Change in volume per atom and distance to the site's neighbours of manganese-doped crystals that contain nickel

Below are change in volume per atom and distance to the site's neighbours for 12 manganese-doped crystals that contain nickel. They come from calculations with PBEsol, carried out in the unnamed plane-wave code.

```
crystal     crystal structure                      defect  change in volume (%)  mean distance to neighbours (Å)
NiSi2                fluorite  Mn-doped, cell of 24 atoms                  -0.5                           2.3985
FeCo3Ni3Ge               P4mm  Mn-doped, cell of 32 atoms                  -0.2                           2.4623
ThNi                     Pnma  Mn-doped, cell of 32 atoms                   0.0                           2.8601
Al4Ni3Rh               P4/mmm  Mn-doped, cell of 32 atoms                   0.0                           2.4613
Ga5Ni                  I4/mcm  Mn-doped, cell of 24 atoms                   0.2                           2.5256
HfNi2Si2               I4/mmm  Mn-doped, cell of 25 atoms                   0.2                           2.2466
Ni4Si3Ge                   Pm  Mn-doped, cell of 32 atoms                   0.3                           2.4810
Ni3Pt              Cu3Au type  Mn-doped, cell of 32 atoms                   0.4                           2.5547
LaNi5                  P6/mmm  Mn-doped, cell of 36 atoms                   0.5                           2.4335
FeNi3              Cu3Au type  Mn-doped, cell of 32 atoms                   0.6                           2.4857
Co3Ni3Pt2                Pmmm  Mn-doped, cell of 32 atoms                   0.6                           2.5794
NiCuS2                   P3m1  Mn-doped, cell of 36 atoms                   0.6                           2.2689
```

Sorting by change in volume per atom does not bring the distances to the site's neighbours into any recognisable order.